The table lists the work function and net spin moment per atom of 13 films with (110) faces that contain nickel. All values were calculated with PBE in Quantum ESPRESSO.

| crystal | crystal structure | film | work function (eV) | net moment per atom (μB) |
|---|---|---|---|---|
| Hf2CoNiSi2(110) | – | 8 Å, Ni at the surface | 3.891 | 0.015 |
| MnNi(110) | P4/mmm | 12.5 Å | 4.575 | 2.214 |
| NiCu(110) | CsCl type | 6.0 Å | 4.963 | 0.183 |
| Fe2NiCu(110) | P4/mmm | 7.1 Å | 4.477 | 1.580 |
| Ni2Pd7(110) | – | 12 Å, Ni at the surface | 4.502 | 0.493 |
| MnGaNiAg(110) | P4mm | 8.1 Å | 4.362 | 0.930 |
| CoNiB(110) | Fmmm | 5.4 Å | 4.718 | 0.412 |
| MnFeNi2(110) | P4mm | 3.5 Å | 4.517 | 2.080 |
| ZnFeNi2(110) | – | 8 Å, Fe at the surface | 4.625 | 0.979 |
| Fe3Ni2(110) | I4/mmm | 7.1 Å | 4.496 | 1.938 |
| Co2Ni5(110) | – | 9 Å, Co at the surface | 4.368 | 1.042 |
| VNiSi(110) | half-Heusler | 7.8 Å | 4.676 | 0.018 |
| Mn2NiAg(110) | P4/mmm | 6.1 Å | 4.297 | 2.185 |

Of all entries, the work function of NiCu(110) is largest (4.963 eV). That of Hf2CoNiSi2(110) is smallest (3.891 eV). Between net spin moment per atom and work function, no clear connection appears in this table. The crystals that contain cobalt number 3. A mean work function of 4.326 eV is found for them, against 4.549 eV for the rest.